Maximum atomic spin moment and maximum gap near the Fermi level in point defects in crystals that contain magnesium from calculations

I calculated the maximum atomic spin moment and maximum gap near the Fermi level of 17 point defects in crystals that contain magnesium with LAK. The program used was VASP. The results are collected in the table. Before these calculations, all structures were relaxed with r2SCAN.

```
crystal   crystal structure                                               defect  max. spin moment of an atom (μB)  max. gap near the Fermi level (eV)
KMgF3      cubic perovskite                                             12.5% Cu                             0.811                               4.812
MgCdS2O8               Amm2                                              12.5% N                             0.580                               2.020
MgZn3O4                P3m1                                             16.7% Ag                             0.536                               0.687
MgSiN2               Pna2_1                         Mg vacancy, cell of 31 atoms                             0.500                               4.194
Mg2ZnO3               P-3m1                           Ag-doped, cell of 24 atoms                             0.468                               1.979
MgF2               P4_2/mnm                           In-doped, cell of 24 atoms                             0.459                               4.891
Mg2SeS                  R3m  Mg vacancy (next to 3 S and 1 Se), cell of 31 atoms                             0.385                               3.079
SrMg2N2                P4mm                            C-doped, cell of 40 atoms                             0.323                               1.018
MgO               rock salt                     H interstitial, cell of 33 atoms                             0.311                               2.092
MgAl2S4              spinel                         Mg vacancy, cell of 27 atoms                             0.307                               2.333
MgS                wurtzite                         Mg vacancy, cell of 35 atoms                             0.306                               4.007
MgZnO2                  R3m                         Zn vacancy, cell of 27 atoms                             0.300                               2.604
Mg5ZnO6                Cmmm           Mg vacancy (site 3 of 3), cell of 23 atoms                             0.247                               4.349
Mg3Te2Se              I-4m2          Mg vacancy (next to 4 Te), cell of 29 atoms                             0.241                               2.198
MgTiO3                  R3c                           Ta-doped, cell of 40 atoms                             0.189                               3.952
MgSiAs2               I-42d                  Mg-on-Si antisite, cell of 32 atoms                             0.150                               1.683
MgO2                   Pa-3                                              6.25% B                             0.120                               2.622
```

In this table, the maximum atomic spin moment and the maximum gap near the Fermi level are not clearly related.